Using VASP 6.6.1 at the rSCAN level, we obtained the lattice parameter b, mean nearest-neighbour distance and band gap of 8 crystals of space group P2/m, as listed below. From the formula alone, the mean atomic mass is fixed, so it is not a computed result.

| crystal | mean atomic mass (u) | b (Å) | mean nearest-neighbour distance (Å) | band gap (eV) |
|---|---|---|---|---|
| ScAl2InN4 | 34 | 3.06 | 2.109 | 2.249 |
| ScGa2InN4 | 44 | 3.13 | 2.159 | 1.293 |
| Y2ScInN4 | 49 | 3.36 | 2.342 | 1.194 |
| BaCaMg4P4 | 40 | 4.29 | 2.682 | 1.552 |
| BaCaMg4As4 | 57 | 4.41 | 2.760 | 1.455 |
| Ag3Pt | 130 | 4.74 | 2.783 | 0.000 |
| BaCaMg4Sb4 | 76 | 4.73 | 2.964 | 1.063 |
| BaCaMg4Bi4 | 111 | 4.83 | 3.026 | 0.838 |

Crystals with a larger mean nearest-neighbour distance tend to have a larger lattice parameter b as well. For BaCaMg4Sb4 and Ag3Pt, the trend does not hold: the mean nearest-neighbour distance is 2.964 Å for BaCaMg4Sb4 and 2.783 Å for Ag3Pt, whereas the lattice parameter b is 4.73 Å and 4.74 Å, respectively, so the lattice parameter b of BaCaMg4Sb4 is smaller. Among the crystals listed, the largest lattice parameter b is found for BaCaMg4Bi4, at 4.83 Å, while ScAl2InN4 has the smallest, at 3.06 Å.